Here we compare mean nearest-neighbour distance and density for 10 crystals of space group Cm. The values come from calculations with SevenNet-0+D3(BJ), run in SevenNet. Mean atomic mass needs no calculation. The formula alone gives it.

| crystal | mean nearest-neighbour distance (Å) | density (g/cm³) | mean atomic mass (u) |
|---|---|---|---|
| Bi2TeSe2 | 2.94 | 7.736 | 140.7 |
| Sb4TeSe4O | 2.62 | 5.878 | 94.7 |
| Mg3ZnCd2Se6 | 2.54 | 4.406 | 69.7 |
| GaInSe2 | 2.53 | 5.205 | 85.6 |
| Ga3InAs4 | 2.48 | 5.338 | 78.0 |
| PtSn2SeS5 | 2.47 | 5.959 | 74.6 |
| AlGa4InAs6 | 2.47 | 5.076 | 72.5 |
| Mg2Zr3TiO10 | 2.00 | 4.189 | 33.1 |
| ScGa2InO6 | 1.94 | 5.389 | 39.5 |
| AlB5AsN5 | 1.53 | 2.598 | 18.8 |

The highest density belongs to Bi2TeSe2 (7.736 g/cm³). The lowest density belongs to AlB5AsN5 (2.598 g/cm³). As a rule, a higher density goes with a higher mean atomic mass. Some crystals may not follow it. Not every crystal fits. PtSn2SeS5 has a higher density than GaInSe2 (5.959 g/cm³ against 5.205 g/cm³), but a lower mean atomic mass (74.6 u against 85.6 u). More room per atom explains the result. GaInSe2 has a volume per atom of 27.32 Å³, while PtSn2SeS5 has 20.80 Å³. So GaInSe2 is less dense, although its atoms are heavier. Density is mass over volume per atom. Group the crystals by whether they contain selenium. There are 5 that do, with a mean density of 5.837 g/cm³. The others have a mean of 4.518 g/cm³.